### Data for point defects in crystals that contain antimony: calculated maximum gap near the Fermi level and maximum atomic spin moment

This table collects calculated maximum gap near the Fermi level and maximum atomic spin moment for 7 point defects in crystals that contain antimony. The method throughout is PBEsol, and the program is VASP.

<table>
<tr><th>crystal</th><th>crystal structure</th><th>defect</th><th>max. gap near the Fermi level (eV)</th><th>max. spin moment of an atom (μB)</th></tr>
<tr><td>BSbO4</td><td>I-4</td><td>Sb vacancy, cell of 23 atoms</td><td>1.144</td><td>0.919</td></tr>
<tr><td>SbAsO4</td><td>–</td><td>F-doped, sheet, cell of 24 atoms</td><td>1.854</td><td>0.235</td></tr>
<tr><td>Sb2S2IBr</td><td>–</td><td>16.7% Se, sheet</td><td>1.551</td><td>0.215</td></tr>
<tr><td>SbSe2</td><td>–</td><td>Bi-doped, sheet, cell of 72 atoms</td><td>0.751</td><td>0.182</td></tr>
<tr><td>HfTiCo2Sb2</td><td>R3m</td><td>Hf-on-Sb antisite (4-fold site), cell of 24 atoms</td><td>0.437</td><td>0.148</td></tr>
<tr><td>K3Sb</td><td>Fm-3m</td><td>K vacancy (next to 4 K and 4 Sb), cell of 31 atoms</td><td>0.805</td><td>0.059</td></tr>
<tr><td>NaSbTeSe</td><td>R3m</td><td>Sb-on-Na antisite, cell of 28 atoms</td><td>0.677</td><td>0.001</td></tr>
</table>

Among these crystals the maximum gap near the Fermi level is largest for F-doped SbAsO4 and smallest for the Hf-on-Sb antisite in HfTiCo2Sb2, with values of 1.854 eV and 0.437 eV. Broadly, the maximum gap near the Fermi level follows the maximum atomic spin moment: a larger maximum atomic spin moment mostly goes with a larger maximum gap near the Fermi level. Compare the Sb vacancy in BSbO4 with F-doped SbAsO4: the maximum atomic spin moment of the Sb vacancy in BSbO4 is larger (0.919 μB against 0.235 μB), while its maximum gap near the Fermi level is smaller (1.144 eV against 1.854 eV). This runs against the tendency.